### Calculated maximum instantaneous d-shell moment and Sommerfeld coefficient of crystals of space group Im-3m

Using w2dynamics with PBEsol+DMFT, we calculated the maximum instantaneous d-shell moment and Sommerfeld coefficient of 18 crystals of space group Im-3m. The table summarizes the values. Structural relaxation was done in advance with r2SCAN, and these calculations start from the relaxed structures. The DMFT results are for the paramagnetic state at 600 K.

| crystal | max. instantaneous moment of a d shell (μB) | Sommerfeld coefficient γ (mJ/(K²·mol of atoms)) |
|---|---|---|
| Ga4FeIr3 | 1.705 | 0.70 |
| AlNi4Ge3 | 0.945 | 1.07 |
| GaNi4Ge3 | 0.957 | 1.07 |
| Nb3W5 | 1.699 | 1.12 |
| Pd3Sn7 | 0.717 | 1.16 |
| InNi4Ge3 | 0.951 | 1.25 |
| Ga4NiIr3 | 0.973 | 1.28 |
| V3W5 | 1.780 | 1.30 |
| VRh12Sb3 | 1.822 | 1.34 |
| Ta3NbAl12 | 1.722 | 1.50 |
| V3Rh12Sb | 1.857 | 1.80 |
| V7Pt | 1.912 | 2.29 |
| TiNi4Ge3 | 1.626 | 2.67 |
| MnGa4 | 2.005 | 3.79 |
| V7Rh | 1.904 | 3.87 |
| V7Cu | 1.959 | 3.93 |
| Hf3VCo4 | 2.415 | 10.23 |
| HfV3Co4 | 2.061 | 13.15 |

At the upper end of the Sommerfeld coefficient values is HfV3Co4, with 13.15 mJ/(K²·mol of atoms). At the lower end is Ga4FeIr3, with 0.70 mJ/(K²·mol of atoms). The maximum instantaneous d-shell moment and the Sommerfeld coefficient mostly move in the same direction. A crystal with a larger maximum instantaneous d-shell moment usually also has a larger Sommerfeld coefficient.

One exception: Ga4FeIr3 has a larger maximum instantaneous d-shell moment than InNi4Ge3 (1.705 μB against 0.951 μB), while the Sommerfeld coefficient of Ga4FeIr3 is smaller (0.70 mJ/(K²·mol of atoms) against 1.25 mJ/(K²·mol of atoms)). Averaged over the 8 crystals that contain vanadium, the Sommerfeld coefficient is 4.74 mJ/(K²·mol of atoms), compared with 1.56 mJ/(K²·mol of atoms) for the rest.